Elastic constant C44 and Young's modulus of crystals of two elements

This table holds calculated elastic constant C44 and Young's modulus for 13 crystals of two elements. The method is PET-MAD-S 1.6+D3(BJ), and the program is UPET 0.3.1.

```
crystal	C44 (GPa)	Young's modulus (GPa)
WSe2 (P6_3/mmc)	3.73	60.50
MgTe (wurtzite)	10.55	33.32
MgF2 (fluorite)	12.93	114.64
MoSe2 (R3m)	16.01	79.86
ZnTe (R3m)	20.12	62.14
HfO2 (P4_2/nmc)	21.78	188.57
ZnSe (R3m)	24.51	75.87
SrS (rock salt)	27.68	88.82
Sn3N4 (P6_3/m)	30.23	83.16
CaS (rock salt)	33.96	104.35
AlAs (zinc blende)	52.94	100.90
SiC (zinc blende)	231.29	408.33
Ge3N4 (Fd-3m)	232.41	419.56
```

The Young's modulus ranges from 33.32 GPa for MgTe up to 419.56 GPa for Ge3N4. Crystals with a higher elastic constant C44 mostly have a higher Young's modulus too. ZnSe and MgF2 go against this. ZnSe has the higher elastic constant C44, 24.51 GPa to 12.93 GPa, while its Young's modulus of 75.87 GPa is lower than the 114.64 GPa of MgF2.